Calculations with HSE06@PBE in GPAW were carried out for 13 films that contain beryllium. The table lists the resulting band gap and ionisation energy. The crystal structures had been relaxed with r2SCAN beforehand.

```
crystal,crystal structure,film,band gap (eV),ionisation energy (eV)
BeF2(0001),P3_121,10.6 Å,9.42,11.54
Na2Be2O3(001),P2_1/c,12.3 Å,4.59,5.96
BeS(110),zinc blende,20.7 Å,3.85,7.06
Zn2BeSeS2(11-20),P3m1,7.5 Å,3.67,6.62
Zn2BeS3(11-20),P3m1,5.5 Å,3.56,6.99
BeSe(110),zinc blende,20.1 Å,3.18,6.42
MgBeHgS3(11-20),P3m1,7.7 Å,2.90,6.45
CaBe2As2(11-20),P-3m1,3.9 Å,2.78,4.84
MgBe2As2(11-20),P-3m1,3.8 Å,2.47,5.67
ZnBeHgTe3(010),Cm,8.5 Å,2.34,5.60
Zn2BeTeS2(010),Imm2,5.9 Å,1.75,5.39
BeCdSn2P4(100),I-4,8.5 Å,1.42,5.14
BeSiAs2(110),I-42d,11.3 Å,1.08,5.54
```

A larger band gap mostly went together with a higher ionisation energy. The trend did not hold for Na2Be2O3(001) compared with Zn2BeS3(11-20). Although Na2Be2O3(001) had the larger band gap (4.59 eV versus 3.56 eV), its ionisation energy (5.96 eV) was lower than that of Zn2BeS3(11-20) (6.99 eV). Another departure from the tendency was recorded for CaBe2As2(11-20) against BeSiAs2(110). Although CaBe2As2(11-20) had the larger band gap of the two (2.78 eV versus 1.08 eV), its ionisation energy was lower than that of BeSiAs2(110) (4.84 eV versus 5.54 eV).